## Calculated mean nearest-neighbour distance and density of crystals that contain chromium

Calculated mean nearest-neighbour distance and density for 11 crystals that contain chromium. Method: OFR2. Code: VASP.

\begin{tabular}{lrrr}
\hline
crystal & structure & mean nearest-neighbour distance (Å) & density (g/cm³) \\
\hline
Cr2N & P-31m & 1.909 & 6.887 \\
Cr2Al2C3 & C2/m & 1.967 & 4.429 \\
Ti2Cr2C3 & C2/m & 1.990 & 5.400 \\
Cr2Mo2C3 & C2/m & 1.994 & 7.500 \\
CrNi4 & I4/m & 2.431 & 9.168 \\
VCrNi8 & P4/m & 2.445 & 9.018 \\
V2CrFe & Heusler & 2.471 & 7.500 \\
NbCr2 & cubic Laves & 2.566 & 8.093 \\
Nb2Cr3Mo & R-3m & 2.609 & 8.444 \\
NbCrMo & Imma & 2.642 & 8.771 \\
Nb2CrMo3 & R-3m & 2.678 & 9.077 \\
\hline
\end{tabular}

Nb2CrMo3 has the largest mean nearest-neighbour distance in the table, 2.678 Å. Cr2N has the smallest, 1.909 Å. Where the mean nearest-neighbour distance is larger, the density is mostly higher as well. Nb2Cr3Mo and CrNi4 go against this. Mean nearest-neighbour distance: 2.609 Å for Nb2Cr3Mo, 2.431 Å for CrNi4. Density: 8.444 g/cm³ for Nb2Cr3Mo, 9.168 g/cm³ for CrNi4. So Nb2Cr3Mo has the larger mean nearest-neighbour distance but the lower density. NbCr2 also goes against the trend when compared with VCrNi8. Its mean nearest-neighbour distance is larger (2.566 Å vs. 2.445 Å). Yet its density is lower (8.093 g/cm³ vs. 9.018 g/cm³). Cr2Al2C3 and Cr2Mo2C3 barely differ in mean nearest-neighbour distance (1.967 Å, 1.994 Å). In density they are well apart (4.429 g/cm³, 7.500 g/cm³).